**Point defects in crystals that contain selenium: change in volume per atom and distance to the site's neighbours**

Below are change in volume per atom and distance to the site's neighbours of 19 point defects in crystals that contain selenium, calculated with SevenNet-0+D3(BJ) using SevenNet.

| crystal | crystal structure | defect | change in volume (%) | mean distance to neighbours (Å) |
|---|---|---|---|---|
| Ga3InTeSe3 | P3m1 | As-doped, cell of 32 atoms | -0.77 | 2.61 |
| Ga3InSe4 | P3m1 | Si-doped, cell of 32 atoms | -0.75 | 2.41 |
| Zn3CdSe4 | Pmm2 | Br-doped, +1.2% biaxial strain in the (100) plane, cell of 32 atoms | 0.61 | 2.71 |
| WMoTe2SeS | Cm | Sn-doped, cell of 24 atoms | 2.03 | 2.83 |
| Ga4TeSe2S | P3m1 | Ge-doped, cell of 32 atoms | -0.51 | 2.59 |
| Hf2SeS3 | P3m1 | P-doped, cell of 24 atoms | -0.13 | 2.58 |
| MoSe2 | R3m | 4.17% Cl, −0.75% biaxial strain in the (0001) plane | 0.28 | 2.52 |
| TiSnSe4 | P3m1 | Bi-doped, cell of 24 atoms | 1.07 | 2.82 |
| HfSnSe2S2 | P3m1 | 25% Sb | 1.22 | 2.99 |
| BiSe | P-3m1 | Cl-doped, cell of 36 atoms | 0.64 | 2.99 |
| WMoSe2S2 | Pm | Sb-doped, cell of 24 atoms | 3.94 | 2.60 |
| GaInSe2 | R3m | Pb-doped, cell of 28 atoms | 0.37 | 2.76 |
| Hf4TeSe6S | Pm | Cl-doped, cell of 24 atoms | -0.42 | 2.63 |
| Mo4Se3S5 | P3m1 | Fe-doped, cell of 36 atoms | -0.15 | 2.38 |
| Hf4TeSe7 | Pm | 14.3% Bi | 7.02 | 3.05 |
| W3MoSe6S2 | P3m1 | 16.7% Br | 1.66 | 2.61 |
| ZrSnSe4 | P-3m1 | In-doped, cell of 24 atoms | 0.38 | 2.74 |
| Sn2SeS3 | P3m1 | Ga-doped, +1% biaxial strain in the (0001) plane, cell of 24 atoms | -0.85 | 2.53 |
| HgCdSe2 | P3m1 | S-doped, cell of 36 atoms | -0.78 | 2.56 |

The largest distance to the site's neighbours belongs to Hf4TeSe7 with 14.3% Bi (3.05 Å) and the smallest to Fe-doped Mo4Se3S5 (2.38 Å). The change in volume per atom and the distance to the site's neighbours tend to move together: larger change in volume per atom, larger distance to the site's neighbours. MoSe2 with 4.17% Cl and As-doped Ga3InTeSe3 go against this: MoSe2 with 4.17% Cl has the larger change in volume per atom (0.28 % vs -0.77 %), yet its distance to the site's neighbours is smaller (2.52 Å vs 2.61 Å). For the 4 entries that contain hafnium, the distance to the site's neighbours averages 2.81 Å. The remaining ones average 2.64 Å.